The table below lists the elastic constant C11, Poisson's ratio and transverse speed of sound of 14 crystals that contain copper, as calculated with MACE-MPA-0 in MACE.

```
crystal      structure  C11 (GPa)  Poisson's ratio  transverse speed of sound (km/s)
CuTeCN             R3m       41.9            0.364                             1.758
Al3NiCuPt         P3m1      242.3            0.400                             2.025
AlInCu2O4        P-3m1      172.8            0.352                             2.755
Ni3CuSn2         P-6m2      192.7            0.407                             1.680
CoCu              R-3m      331.1            0.308                             2.944
Ti3Ta2CuPt4       P4mm      289.8            0.331                             2.282
Cu3AgPt            R3m      236.6            0.340                             2.083
CaCuO2          P4/mmm      275.9            0.270                             3.840
CuScO2            R-3m      205.4            0.360                             3.092
Ta2CuW          P4/mmm      329.2            0.340                             2.228
Zn2CuO3         P6_3mc      172.9            0.396                             2.269
Ta2Al3Cu          R-3m      319.3            0.261                             3.302
NiCu2Pt         I4/mmm      208.8            0.343                             2.173
HfTiAlCuO6          R3      305.9            0.332                             3.173
```

The highest transverse speed of sound in the table belongs to CaCuO2 (3.840 km/s). The lowest belongs to Ni3CuSn2 (1.680 km/s). The transverse speed of sound tends to decrease as the Poisson's ratio increases. Crystals whose Poisson's ratio is higher mostly show a lower transverse speed of sound. The tendency is not followed by CuScO2 and Cu3AgPt. Here CuScO2 has the higher Poisson's ratio, 0.360 compared with 0.340, while its transverse speed of sound of 3.092 km/s is higher than the value of 2.083 km/s for Cu3AgPt. For Ti3Ta2CuPt4 and HfTiAlCuO6, the Poisson's ratio differs only slightly (0.331 against 0.332), whereas the transverse speed of sound differs markedly (2.282 km/s against 3.173 km/s).